I ran PBE calculations in VASP 6.6.1 for 9 films with (110) faces, and the table gives the mean nearest-neighbour distance, work function and density of states near the Fermi level that came out of them.

```
crystal	crystal structure	film	mean nearest-neighbour distance (Å)	work function (eV)	DOS within 0.2 eV of the Fermi level (states/eV per atom)
ZrN(110)	rock salt	13.0 Å	2.2299	2.92	0.5
Al3Ni5Sn2(110)	–	10 Å, Sn at the surface	2.4813	4.17	0.5
TaNi2(110)	I4/mmm	9.0 Å	2.5129	4.67	0.6
CuW(110)	P4/mmm	11.2 Å	2.5885	4.40	0.8
ZrNi(110)	Cmcm	12.5 Å	2.6081	2.97	0.9
AlRu(110)	CsCl type	8.5 Å	2.5888	4.68	0.9
LaZn(110)	CsCl type	8.0 Å	3.1746	3.14	0.9
RhRe(110)	–	10 Å, Rh at the surface	2.6137	4.91	1.2
NiRu(110)	–	9 Å, Ru at the surface	2.5291	4.84	1.6
```

Of all the crystals here, LaZn(110) has the largest mean nearest-neighbour distance (3.1746 Å), while ZrN(110) has the smallest (2.2299 Å). A higher density of states near the Fermi level usually goes with a larger mean nearest-neighbour distance here. The tendency does not hold for NiRu(110) and ZrNi(110). The density of states near the Fermi level of NiRu(110) is 1.6 states/eV per atom and that of ZrNi(110) is 0.9 states/eV per atom, but the mean nearest-neighbour distance of NiRu(110), 2.5291 Å, is smaller than the 2.6081 Å of ZrNi(110).